For a first look at crystals that contain indium, the table shows the maximum zone-centre phonon frequency without LO shift and volume per atom of 10 of them, as calculated with PBEsol in GPAW.

<table>
<tr><th>crystal</th><th>max. phonon at Γ, no LO shift (cm⁻¹)</th><th>volume per atom (Å³)</th></tr>
<tr><td>InBi (rock salt)</td><td>98</td><td>29.659</td></tr>
<tr><td>InAgSe2 (P3m1)</td><td>213</td><td>27.507</td></tr>
<tr><td>In5SbAs4 (Imm2)</td><td>220</td><td>29.218</td></tr>
<tr><td>Ga3In2As5 (C2)</td><td>260</td><td>24.908</td></tr>
<tr><td>V2In (I4/mmm)</td><td>293</td><td>15.572</td></tr>
<tr><td>Li2InPd (F-43m)</td><td>386</td><td>15.764</td></tr>
<tr><td>InC (P6_3/mmc)</td><td>486</td><td>15.860</td></tr>
<tr><td>AlInSbN (P3m1)</td><td>654</td><td>21.235</td></tr>
<tr><td>InCuO2 (R-3m)</td><td>658</td><td>13.646</td></tr>
<tr><td>CrIn2O6 (P-31m)</td><td>738</td><td>11.137</td></tr>
</table>

The volume per atom runs from 11.137 Å³ for CrIn2O6 up to 29.659 Å³ for InBi. There is a tendency here: a larger volume per atom usually goes along with a lower maximum zone-centre phonon frequency without LO shift. The trend is not followed by AlInSbN and V2In. The volume per atom of AlInSbN is larger (21.235 Å³, against 15.572 Å³ for V2In), while the maximum zone-centre phonon frequency without LO shift of AlInSbN, at 654 cm⁻¹, is higher than the 293 cm⁻¹ of V2In.